Computed surface energy and mean nearest-neighbour distance of films that contain iridium

All values in the table come from MACE-MPA-0 calculations in MACE, and they cover the surface energy and mean nearest-neighbour distance of 7 films that contain iridium.

| crystal | crystal structure | film | surface energy (J/m²) | mean nearest-neighbour distance (Å) |
|---|---|---|---|---|
| PtIrSiGe(100) | Pmn2_1 | 10.8 Å | 1.486 | 2.43 |
| Co5Ir(010) | Cmmm | 21.0 Å | 2.693 | 2.49 |
| Mn3Ir(0001) | P6_3/mmc | 4.0 Å | 2.078 | 2.56 |
| IrMo(11-20) | WC type | 5.5 Å | 3.000 | 2.58 |
| MgMn2Ir(100) | Ama2 | 4.5 Å | 1.250 | 2.61 |
| PtIr(100) | C2/m | 18.0 Å | 1.986 | 2.69 |
| Rh5Ir(100) | C2/m | 13.3 Å | 1.999 | 2.71 |

Of all the crystals here, IrMo(11-20) has the highest surface energy (3.000 J/m²) and MgMn2Ir(100) the lowest (1.250 J/m²). Between the mean nearest-neighbour distance and the surface energy there is no clear connection in these results.